# Calculated density of states near the Fermi level and maximum atomic spin moment of point defects in crystals that contain nickel

This table presents the density of states near the Fermi level and maximum atomic spin moment of 20 point defects in crystals that contain nickel. The values were computed with PBEsol using Quantum ESPRESSO.

| crystal | crystal structure | defect | DOS within 0.4 eV of the Fermi level (states/eV per atom) | max. spin moment of an atom (μB) |
|---|---|---|---|---|
| Al5Ni2Ru3 | P2/m | 16.7% Mn | 0.40 | 2.4 |
| FeNiB2 | Amm2 | 25% Co | 0.47 | 1.0 |
| HfCoNiSi2 | I-4m2 | 11.1% Au | 0.62 | 0.4 |
| Fe3NiB4 | Pm | 6.25% C | 0.65 | 0.9 |
| Al3CoNi | R3m | 25% Zn | 0.72 | 1.3 |
| Mn3Ni3AsP2 | P-6 | 25% Bi | 0.72 | 2.4 |
| MnNi | CsCl type | 25% Pt | 0.75 | 3.5 |
| FeNi6Sb | P4/mmm | Ni vacancy (next to 4 Fe and 8 Ni), cell of 31 atoms | 0.79 | 2.9 |
| Fe3Co4Ni5 | Pm | 20% Au | 0.82 | 2.8 |
| Fe3Co2Ni | P4/mmm | 16.7% Pt | 0.88 | 2.9 |
| Fe4CoNi3 | Cmmm | 16.7% Pt | 0.95 | 2.6 |
| Fe2Co3Ni3 | P4mm | Ni-on-Fe antisite (next to 4 Co and 8 Ni), cell of 32 atoms | 0.95 | 2.7 |
| Al2CoNi3 | P4mm | Zn-doped, cell of 24 atoms | 0.97 | 1.2 |
| Fe5Ni3 | C222 | 5% Zn, +2% biaxial strain in the (001) plane | 0.97 | 2.6 |
| FeNi2 | I4/mmm | Mn-doped, cell of 27 atoms | 1.01 | 2.8 |
| Co2NiPt | Pmmm | 25% Zn | 1.14 | 1.8 |
| Fe2Ni | CdI2 type | Cu-doped, cell of 27 atoms | 1.19 | 2.5 |
| MnNi6Pd | P4/mmm | 8.33% Zn | 1.34 | 3.0 |
| NiPd | R-3m | 6.25% Co | 1.42 | 2.1 |
| Ni | fcc | Cu-doped, cell of 27 atoms | 1.46 | 0.7 |

No clear relation between the maximum atomic spin moment and the density of states near the Fermi level appears in this table. At the upper end of the range of densities of states near the Fermi level stands Cu-doped Ni with 1.46 states/eV per atom, and at the lower end Al5Ni2Ru3 with 16.7% Mn with 0.40 states/eV per atom.